### The distance to the site's neighbours and change in volume per atom of point defects in crystals that contain indium

Calculations with PET-OMat-S+D3(BJ) in UPET give the distance to the site's neighbours and change in volume per atom of the 12 point defects in crystals that contain indium collected in the table.

| crystal | crystal structure | defect | mean distance to neighbours (Å) | change in volume (%) |
|---|---|---|---|---|
| InAs | I-4m2 | 6.25% Cd, −1.5% biaxial strain in the (001) plane | 2.62 | -0.11 |
| InN | wurtzite | 5.56% Sn | 2.10 | 0.03 |
| GaInSe2 | P-6m2 | 25% Pb | 2.95 | -1.26 |
| GaInO3 | Cm | Hg-doped, cell of 30 atoms | 2.23 | 2.78 |
| AlInS3 | R3c | Sb-doped, cell of 30 atoms | 2.76 | 2.84 |
| InSe | R3m | Cd-doped, cell of 28 atoms | 2.70 | -0.19 |
| Y6ScInN8 | P2/m | 6.25% C | 2.44 | 0.75 |
| GaInTeSe | P-6m2 | 25% Si | 2.56 | -0.35 |
| Cs2InTlH6 | Fm-3m | Pb-doped, cell of 40 atoms | 2.39 | 2.29 |
| AlInO3 | R3c | Ga-doped, cell of 40 atoms | 2.06 | -1.11 |
| In2Te5 | Cmc2_1 | 25% Sn | 3.02 | -1.14 |
| Al2Ga2InAs5 | R3m | 25% Sn | 2.71 | 3.25 |

Knowing the distance to the site's neighbours of a crystal in this table tells us little about its change in volume per atom. Looking down the column for distance to the site's neighbours, we find the largest value for In2Te5 with 25% Sn (3.02 Å) and the smallest for Ga-doped AlInO3 (2.06 Å). The distance to the site's neighbours of Cd-doped InSe (2.70 Å) is close to that of Al2Ga2InAs5 with 25% Sn (2.71 Å). Their change in volume per atom, however, differs clearly: -0.19 % against 3.25 %.